Worked example: net spin moments per atom of crystals of three elements

Let us work through a set of 14 crystals of three elements. Their net spin moments per atom were calculated with VASP at the PBE level and are listed below. The structures used here were relaxed beforehand with PBEsol. The mean atomic mass listed here follows from the formula and does not depend on the calculations.

| crystal | mean atomic mass (u) | net moment per atom (μB) |
|---|---|---|
| Fe7Co4Ni3 (P4/mmm) | 57.34 | 1.980 |
| VMnO3 (R32) | 30.78 | 1.200 |
| HfMn5As4 (Cm) | 75.29 | 1.138 |
| CoPt2Rh (C2/m) | 138.00 | 0.772 |
| CoNiCu (Imm2) | 60.39 | 0.744 |
| Ni8Pd3Pt (C2/m) | 81.99 | 0.543 |
| LiMnAs (P4/nmm) | 45.60 | 0.541 |
| BiFeO3 (cubic perovskite) | 62.56 | 0.534 |
| Mn2SiGe (P2_1) | 52.65 | 0.496 |
| NbV3O8 (Cm) | 31.14 | 0.334 |
| LiVF4 (I4_1md) | 22.31 | 0.333 |
| MgGa6Co6 (P6/mmm) | 61.25 | 0.239 |
| MnGa2Hg2 (Fmmm) | 119.11 | 0.237 |
| MnZnTe2 (P4/mmm) | 93.88 | 0.000 |

Comparing net spin moment per atom with mean atomic mass, we find no clear relation between the two in this table.